### Table of minimum optical phonon frequency, formation energy and minimum direct gap for crystals of space group Cmmm

We ran PBEsol calculations in VASP 6.6.1 for 11 crystals of space group Cmmm, and the table gives their minimum optical phonon frequency, formation energy and minimum direct gap.

```
crystal,min. optical phonon at Γ (cm⁻¹),formation energy (eV/atom),minimum direct gap (eV)
YSc2GaN4,59.21,-1.4768,0.4
SiTeO4,91.89,-1.6383,0.8
YInN2,103.79,-0.8710,1.0
ScAlIn2N4,101.44,-0.6546,1.1
ScInN2,114.76,-0.9299,1.2
SiGeSn2O8,120.47,-1.9521,1.4
ZrGe3O8,49.34,-1.6976,1.8
CaZnO2,63.47,-2.1477,1.9
Hf3SnO8,-268.03,-3.0877,2.1
LaTaO4,-150.25,-3.0837,2.7
SrCaZr2O6,-117.70,-3.3670,3.3
```

- Crystals with a higher formation energy mostly have a smaller minimum direct gap.
- An exception appears with ScAlIn2N4 (formation energy -0.6546 eV/atom, minimum direct gap 1.1 eV) and YSc2GaN4 (formation energy -1.4768 eV/atom, minimum direct gap 0.4 eV): the crystal with the higher formation energy, ScAlIn2N4, has the larger minimum direct gap.
- We find a further exception in ScInN2 and SiTeO4. Here ScInN2 has the higher formation energy, -0.9299 eV/atom versus -1.6383 eV/atom, while its minimum direct gap of 1.2 eV is larger than the value of 0.8 eV for SiTeO4.
- A mean formation energy of -0.8185 eV/atom holds for the 3 crystals that contain indium, compared with -2.3064 eV/atom for the others.

We record imaginary phonon frequencies as negative numbers in the table. A structure with any of these is not stable in this form.